# Computed values of transverse speed of sound, elastic constant C11 and volume per atom for crystals of two elements

This table holds calculated transverse speed of sound, elastic constant C11 and volume per atom for 18 crystals of two elements. I ran the calculations in VASP at the r2SCAN+D4 level. No calculation was needed for the mean atomic mass, since the formula fixes it.

\begin{tabular}{lrrrrr}
\hline
crystal & structure & transverse speed of sound (km/s) & C11 (GPa) & volume per atom (Å³) & mean atomic mass (u) \\
\hline
AlN & zinc blende & 6.4 & 313.9 & 10.33 & 20 \\
AlP & zinc blende & 4.7 & 139.6 & 20.30 & 29 \\
MgO & zinc blende & 4.3 & 160.8 & 11.76 & 20 \\
BeSe & zinc blende & 3.7 & 136.4 & 17.07 & 44 \\
MgS & zinc blende & 3.2 & 77.2 & 22.36 & 28 \\
BeTe & zinc blende & 2.9 & 103.3 & 22.42 & 68 \\
CdS & rock salt & 2.5 & 139.4 & 20.09 & 72 \\
Al2Au & antifluorite & 2.4 & 165.7 & 17.88 & 84 \\
LaSb & rock salt & 2.3 & 136.7 & 34.95 & 130 \\
ZnSe & zinc blende & 2.3 & 90.8 & 22.45 & 72 \\
CaCd & CsCl type & 2.2 & 51.5 & 27.52 & 76 \\
LaBi & rock salt & 2.0 & 126.2 & 36.60 & 174 \\
MgTe & zinc blende & 1.9 & 49.5 & 33.34 & 76 \\
GaBi & zinc blende & 1.8 & 65.6 & 31.63 & 139 \\
CaTl & CsCl type & 1.7 & 50.1 & 28.52 & 122 \\
In2Au & antifluorite & 1.5 & 97.5 & 23.41 & 142 \\
Cu2O & Pn-3m & 1.0 & 146.7 & 12.74 & 48 \\
Ga2Au & antifluorite & 0.9 & 101.4 & 18.66 & 112 \\
\hline
\end{tabular}

The elastic constant C11 of AlN, 313.9 GPa, is the highest in the table, and that of MgTe, 49.5 GPa, is the lowest. The volume per atom and the elastic constant C11 tend to move in opposite directions, with some exceptions. One deviation concerns LaSb and MgS: with 34.95 Å³ against 22.36 Å³, LaSb has the larger volume per atom, yet its elastic constant C11, 136.7 GPa, is higher than the 77.2 GPa of MgS. Averaged over the 3 crystals that contain aluminium, the elastic constant C11 is 206.4 GPa. For the rest it is 102.2 GPa.